# Results for crystals that contain indium, minimum direct gap, density and volume per atom

For 10 crystals that contain indium, minimum direct gap, density and volume per atom were computed with r2SCAN, using GPAW, and are collected below. The mean atomic mass is not a calculated result but follows directly from the formula.

```
crystal            minimum direct gap (eV)  density (g/cm³)  volume per atom (Å³)  mean atomic mass (u)
LiInSe2 (I-42d)                       2.11             4.41                26.355                    70
LiInSe2 (I4/mcm)                      1.90             4.85                23.927                    70
Ga3InB4O12 (R32)                      3.46             4.90                 9.483                    28
In3SbP2 (I-4m2)                       0.33             5.13                28.509                    88
YSc2InO6 (R3)                         4.36             5.15                12.556                    39
In2AsP (Pmn2_1)                       0.51             5.17                26.956                    84
In6As5P (P3m1)                        0.22             5.43                27.872                    91
Ga4InSb5 (I-4)                        0.37             5.57                29.901                   100
InTlS2 (P6_3/mmc)                     1.70             6.62                24.043                    96
In3Ru (P4_2/mnm)                      0.77             8.25                22.418                   111
```

At the top of the range sits In3Ru, with a density of 8.25 g/cm³. LiInSe2 (I-42d) is at the bottom with 4.41 g/cm³. On the whole, density and mean atomic mass rise together. Where the density is higher, the mean atomic mass is mostly higher too. An exception is Ga3InB4O12 against LiInSe2 (I-42d). Its density is higher (4.90 g/cm³ against 4.41 g/cm³), yet its mean atomic mass is lower (28 u against 70 u). Although the atoms of LiInSe2 (I-42d) are heavier than those of Ga3InB4O12, LiInSe2 (I-42d) is the less dense of the two. Its volume per atom of 26.355 Å³ against 9.483 Å³ accounts for this. The density of YSc2InO6 is 5.15 g/cm³, close to the 5.17 g/cm³ of In2AsP, yet the mean atomic mass is 39 u for one and 84 u for the other.